Computed mean nearest-neighbour distance and density of states near the Fermi level for films with (110) faces

Here are 8 films with (110) faces, each with its mean nearest-neighbour distance and density of states near the Fermi level. The numbers come from calculations with PBEsol, run in GPAW 26.7.0.

```
crystal,crystal structure,film,mean nearest-neighbour distance (Å),DOS within 0.2 eV of the Fermi level (states/eV per atom)
RuSi(110),CsCl type,16.5 Å,2.48,0.310
TaO2(110),I4_1/amd,5.7 Å,1.91,0.377
Ta2VC3(110),–,"9 Å, V at the surface",2.11,0.437
V2ZnAl(110),P4/mmm,7.3 Å,2.54,0.719
AlGaCo2(110),–,"8 Å, Al at the surface",2.42,0.748
NaPb(110),P4/mmm,4.8 Å,3.24,0.758
MnGa(110),P4/mmm,5.7 Å,2.60,0.874
Mo(110),bcc,6.6 Å,2.65,1.012
```

Look down the table, and a pattern appears. A larger mean nearest-neighbour distance generally goes with a higher density of states near the Fermi level. RuSi(110) and Ta2VC3(110) go against this tendency. RuSi(110) has the larger mean nearest-neighbour distance, 2.48 Å against 2.11 Å. Yet its density of states near the Fermi level is lower, 0.310 states/eV per atom against 0.437 states/eV per atom. Mo(110) has the highest density of states near the Fermi level in the table. The lowest belongs to RuSi(110).